**Calculated linear thermal expansion coefficient at 300 K, entropy at 298 K, formation energy and heat capacity at 300 K of crystals of three elements**

The values in the table were not taken from experiment but calculated with PBEsol in VASP: they gave the linear thermal expansion coefficient at 300 K, entropy at 298 K, formation energy and heat capacity at 300 K of 6 crystals of three elements.

```
crystal,structure,linear thermal expansion at 300 K (×10⁻⁶/K),entropy at 298 K (J/(K·mol of atoms)),formation energy (eV/atom),isobaric heat capacity at 300 K (J/(K·mol of atoms))
ScNbO4,P2/c,3.8,17.40,-3.20,19
Ca2ZnN2,I4/mmm,10.4,22.95,-0.81,21
Mg8Si3Sn,Pm-3m,14.6,27.78,-0.16,23
TaPtSi,Pnma,7.9,32.79,-0.77,23
InCuTe2,I-42d,7.7,43.35,-0.22,24
MgAgSb,half-Heusler,16.2,39.63,-0.26,25
```

Reading down the column, we found the highest formation energy for Mg8Si3Sn (−0.16 eV/atom) and the lowest formation energy for ScNbO4 (−3.20 eV/atom). On the whole, the heat capacity at 300 K was higher where the formation energy was higher. One exception was Mg8Si3Sn. Its formation energy of −0.16 eV/atom was higher than the −0.26 eV/atom of MgAgSb, but its heat capacity at 300 K of 23 J/(K·mol of atoms) was lower than the 25 J/(K·mol of atoms) of MgAgSb.